The maximum atomic spin moments of 8 crystals that contain oxygen were calculated with r2SCAN, using VASP, and are collected in the table. Geometries were taken from a prior relaxation with PBE. The mean atomic mass is not a result of the calculations but follows directly from the chemical formula.

\begin{tabular}{lrr}
\hline
crystal & mean atomic mass (u) & max. spin moment of an atom (μB) \\
\hline
Ti2FeRuO6 (R3) & 35 & 3.7 \\
BaFe2P2O8 (P-1) & 34 & 3.7 \\
SrMnNO2 (P4/mmm) & 38 & 2.9 \\
MnRuO4 (Cmmm) & 37 & 2.8 \\
Cs2VBiO4 (C2) & 74 & 1.6 \\
BaSrRuSnO6 (I-4) & 54 & 1.5 \\
BaSrTiRuO6 (P4mm) & 47 & 1.4 \\
Ga2CuO4 (spinel) & 38 & 0.6 \\
\hline
\end{tabular}

Crystals with a larger maximum atomic spin moment tend to have a lower mean atomic mass. Cs2VBiO4 and Ga2CuO4 depart from this tendency. Cs2VBiO4 has the larger maximum atomic spin moment (1.6 μB against 0.6 μB), yet its mean atomic mass (74 u) is higher than that of Ga2CuO4 (38 u).